## Calculated bulk modulus, band gap and elastic constant C44 for crystals of space group P-4m2

The numbers in this table are calculated, not measured: bulk modulus, band gap and elastic constant C44 for 12 crystals of space group P-4m2, from r2SCAN runs in GPAW.

| crystal | bulk modulus (GPa) | band gap (eV) | C44 (GPa) |
|---|---|---|---|
| CsKMgTe2 | 20.58 | 1.805 | 5 |
| TlCuTe2 | 44.17 | 0.000 | 24 |
| HgZnTe2 | 44.52 | 0.553 | 26 |
| GaAgSe2 | 59.01 | 0.327 | 20 |
| Ga2SbAs | 62.44 | 0.315 | 49 |
| TlCuS2 | 65.00 | 0.000 | 30 |
| Al3CuAs2Te2 | 66.07 | 1.080 | 43 |
| CdZnS2 | 69.42 | 1.919 | 34 |
| Al3CuAs2Se2 | 73.99 | 1.397 | 47 |
| Al4As3P | 79.83 | 1.702 | 60 |
| Al3CuAs2S2 | 81.16 | 1.613 | 51 |
| Ge3C | 106.37 | 0.000 | 95 |

Roughly speaking, bulk modulus follows elastic constant C44: a higher elastic constant C44 mostly goes with a higher bulk modulus. Not every pair follows it. For Ga2SbAs the elastic constant C44 is 49 GPa and for CdZnS2 it is 34 GPa, but the bulk modulus of Ga2SbAs (62.44 GPa) is lower than that of CdZnS2 (69.42 GPa).

The 4 crystals that contain tellurium have a mean elastic constant C44 of 24 GPa. For the others the mean is 48 GPa. Down the group the elastic constant C44 goes down step by step, as Al3CuAs2S2 51 GPa, Al3CuAs2Se2 47 GPa, Al3CuAs2Te2 43 GPa shows.